Calculated ionisation energy, minimum direct gap and electron affinity for films that contain gallium

For 9 films that contain gallium, ionisation energy, minimum direct gap and electron affinity were computed with PBE+D3(BJ), using VASP 6.6.1, and are collected below. The geometries used here come from an earlier relaxation with PBE.

| crystal | crystal structure | film | ionisation energy (eV) | minimum direct gap (eV) | electron affinity (eV) |
|---|---|---|---|---|---|
| Ga4InAs5(100) | Imm2 | 8.3 Å | 4.948 | 1.0 | 3.912 |
| CsGaS2(100) | C2/c | 10.7 Å | 4.983 | 2.5 | 2.472 |
| GaAlN2(010) | Cm | 7.9 Å | 5.697 | 2.1 | 3.626 |
| AlGa2As3(11-20) | P3m1 | 10.2 Å | 5.052 | 1.1 | 4.224 |
| GaSb(110) | zinc blende | 13.2 Å | 4.482 | 0.5 | 4.092 |
| Ga2O3(0001) | R-3c | 4.5 Å | 6.176 | 2.2 | 3.956 |
| AgGaS2(110) | I-42d | 6.1 Å | 6.000 | 1.9 | 4.103 |
| GaInSb2(11-20) | R3m | 11.4 Å | 4.524 | 0.5 | 4.068 |
| GaP(10-10) | wurtzite | 13.5 Å | 5.228 | 1.5 | 3.857 |

As a rule, though with exceptions, the minimum direct gap is larger in crystals whose ionisation energy is higher. Not every pair follows the tendency. The ionisation energy of AgGaS2(110) is higher than that of CsGaS2(100) (6.000 eV versus 4.983 eV), while its minimum direct gap of 1.9 eV is smaller than the 2.5 eV of CsGaS2(100). The ionisation energy of Ga4InAs5(100) is 4.948 eV, close to the 4.983 eV of CsGaS2(100), yet the minimum direct gap is 1.0 eV for one and 2.5 eV for the other.